This table covers 9 films with (100) faces that contain oxygen. It shows mean nearest-neighbour distance and work function. Each value is a PBEsol result from Quantum ESPRESSO.

\begin{tabular}{lrrrr}
\hline
crystal & crystal structure & film & mean nearest-neighbour distance (Å) & work function (eV) \\
\hline
VGeO4(100) & Cmmm & 9.5 Å & 1.841 & 6.39 \\
VO2(100) & – & 11 Å, O at the surface & 1.842 & 5.77 \\
TiIrO4(100) & Cmmm & 9.6 Å & 1.922 & 5.93 \\
MgCo3O4(100) & C2/m & 9.5 Å & 1.957 & 4.13 \\
Ge5Te2O8(100) & – & 11 Å, Te at the surface & 2.027 & 5.45 \\
KLaNb2O6(100) & I-42m & 5.6 Å & 2.034 & 2.99 \\
Mg3Zn2O5(100) & C2/m & 17.3 Å & 2.035 & 5.19 \\
BaSrRuO4(100) & I4mm & 7.8 Å & 2.141 & 2.86 \\
Ca4SbAsO(100) & I4mm & 11.4 Å & 2.556 & 3.11 \\
\hline
\end{tabular}

VGeO4(100) has the largest work function in the table, at 6.39 eV. BaSrRuO4(100) has the smallest work function, at 2.86 eV. There is a tendency here. Crystals with a larger work function mostly show a smaller mean nearest-neighbour distance. Take TiIrO4(100) and VO2(100). TiIrO4(100) has the larger work function, 5.93 eV against 5.77 eV. But its mean nearest-neighbour distance is larger, 1.922 Å against 1.842 Å.